### Point defects in crystals that contain nitrogen: calculated outward shift of the neighbours and maximum shift of a host atom

We calculated the outward shift of the neighbours and maximum shift of a host atom of 14 point defects in crystals that contain nitrogen with PBEsol in VASP 6.6.1. The table gives the values.

| crystal | crystal structure | defect | mean outward shift of neighbours (Å) | max. shift of a host atom (Å) |
|---|---|---|---|---|
| Si3Ge3N8 | Pm | Si vacancy (site 1 of 3), cell of 27 atoms | 0.4 | 0.844 |
| Cu4BN2Cl | P4/mmm | B vacancy, cell of 31 atoms | 0.7 | 0.729 |
| Si2GeSn3N8 | Pm | Si vacancy (site 1 of 2), cell of 27 atoms | 0.3 | 0.596 |
| InAlN2 | P3m1 | N vacancy (next to 3 Al and 1 In), cell of 35 atoms | 0.1 | 0.345 |
| MgSe3N | – | Se-on-Mg antisite, sheet, cell of 30 atoms | 0.1 | 0.224 |
| GaIn3N4 | P-43m | In-on-Ga antisite, cell of 32 atoms | 0.2 | 0.170 |
| Cd2NF | R-3m | F vacancy, cell of 27 atoms | 0.0 | 0.139 |
| Ge3N4 | P6_3/m | N vacancy (site 2 of 2), cell of 27 atoms | -0.1 | 0.109 |
| Zr6CN5 | P-3m1 | Zr vacancy (site 3 of 3), cell of 35 atoms | 0.1 | 0.090 |
| Nb3MoN4 | Pmm2 | Nb vacancy (site 3 of 3), cell of 31 atoms | 0.1 | 0.089 |
| Sc3Ga2N5 | C2/m | N vacancy (site 3 of 3), cell of 29 atoms | 0.0 | 0.083 |
| YSc2InN4 | Pmm2 | Sc-on-Y antisite, +2% biaxial strain in the (001) plane, cell of 32 atoms | -0.1 | 0.081 |
| Zr2Hf2N3 | R3m | N vacancy (site 3 of 3), cell of 27 atoms | 0.0 | 0.067 |
| Ta5NbN6 | Pmm2 | Nb-on-Ta antisite (site 1 of 3), cell of 24 atoms | 0.0 | 0.009 |

The maximum shift of a host atom ranged from 0.009 Å for the Nb-on-Ta antisite in Ta5NbN6 to 0.844 Å for the Si vacancy in Si3Ge3N8, so these two crystals had the smallest and the largest maximum shift of a host atom in the set. Crystals with a larger maximum shift of a host atom mostly had a larger outward shift of the neighbours as well. The tendency did not hold for the F vacancy in Cd2NF and the Nb vacancy in Nb3MoN4. Although the maximum shift of a host atom of the F vacancy in Cd2NF was larger (0.139 Å, compared with 0.089 Å), its outward shift of the neighbours came out smaller (0.0 Å, compared with 0.1 Å).